**Outward shift of the neighbours and maximum shift of a host atom of oxygen vacancies**

Each of the 13 oxygen vacancies below appears with its outward shift of the neighbours and maximum shift of a host atom. The values come from calculations with PET-OMAD-S in UPET 0.3.1.

| crystal | crystal structure | defect | mean outward shift of neighbours (Å) | max. shift of a host atom (Å) |
|---|---|---|---|---|
| BaMo2Se2O11 | Cmc2_1 | O vacancy (site 2 of 6), cell of 31 atoms | 0.305 | 0.36 |
| HfTiPb2O6 | P4mm | O vacancy (next to 1 Hf), cell of 29 atoms | 0.236 | 0.53 |
| LiInO | P4/mmm | O vacancy, cell of 23 atoms | 0.167 | 0.21 |
| Ta2O5 | Cmmm | O vacancy (site 1 of 3), cell of 27 atoms | 0.016 | 0.14 |
| Y2Ti2O7 | Fd-3m | O vacancy (next to 4 Y), cell of 43 atoms | 0.001 | 0.09 |
| HfO2 | Pca2_1 | O vacancy (4-fold site), cell of 23 atoms | -0.011 | 0.08 |
| Al3NO3 | R-3m | O vacancy, cell of 27 atoms | -0.044 | 0.14 |
| CaWO4 | I4_1/a | O vacancy, cell of 23 atoms | -0.062 | 0.16 |
| RuO2 | P4_2/mnm | O vacancy, cell of 23 atoms | -0.066 | 0.11 |
| HfWO4 | P4/mmm | O vacancy, cell of 23 atoms | -0.094 | 0.47 |
| RuWO4 | P-42_1m | O vacancy (next to 2 Ru and 1 W), cell of 23 atoms | -0.143 | 0.21 |
| CaSiO3 | P-1 | O vacancy (site 4 of 9), cell of 29 atoms | -0.172 | 0.19 |
| SiO2 | P6_322 | O vacancy (site 2 of 2), cell of 35 atoms | -0.366 | 0.37 |

In this set, the outward shift of the neighbours does not follow the maximum shift of a host atom in any recognizable way. The O vacancy in HfO2 has the smallest maximum shift of a host atom of the set and the O vacancy in HfTiPb2O6 the largest, with 0.08 Å and 0.53 Å.